### Table of calculated mean nearest-neighbour distance and formation energy for crystals that contain copper

For 16 crystals that contain copper, the mean nearest-neighbour distance and formation energy were calculated with SevenNet-0. The calculations were performed with SevenNet, and the results are collected in the table. The mean atomic mass depends only on the chemical formula and is therefore not a result of the calculations.

```
crystal,mean atomic mass (u),mean nearest-neighbour distance (Å),formation energy (eV/atom)
NiCuPdSn (Pmmm),87,2.674,-0.258
Al2CuAg (R3m),56,2.622,-0.046
Cu2Sb (P4/nmm),83,2.607,0.005
Al4CuPt (I422),61,2.603,-0.523
Cu3Ge (Pmmn),66,2.593,-0.011
AlCu3 (P-3m1),54,2.551,-0.058
Al8Ni2Cu4IrRu (Immm),55,2.541,-0.543
CsCuF2 (R-3m),59,2.497,-1.576
CuIr2 (fluorite),149,2.462,0.770
Y2CuS4 (I4/mmm),53,2.451,-1.317
RbMgCuF4 (P4/mmm),36,2.175,-2.401
CuScO2 (P-6m2),35,2.132,-2.007
InCu3O2 (Cmme),56,1.932,-0.475
ScGaCu2O4 (P-3m1),38,1.907,-1.860
LiCu2F6 (P321),28,1.905,-1.729
CuGeSN (P6_3mc),46,1.851,0.589
```

With 0.770 eV/atom, CuIr2 has the highest formation energy of all crystals in the table, whereas the formation energy of RbMgCuF4 is lowest, at -2.401 eV/atom. Where the mean atomic mass is higher, the formation energy is mostly higher too. Counter to this tendency, the formation energy of Al4CuPt (-0.523 eV/atom) is lower than that of CuGeSN (0.589 eV/atom), even though the mean atomic mass of Al4CuPt is higher (61 u vs 46 u). Averaged over the 3 crystals that contain fluorine, the formation energy is -1.902 eV/atom. For the other crystals, the average is -0.441 eV/atom.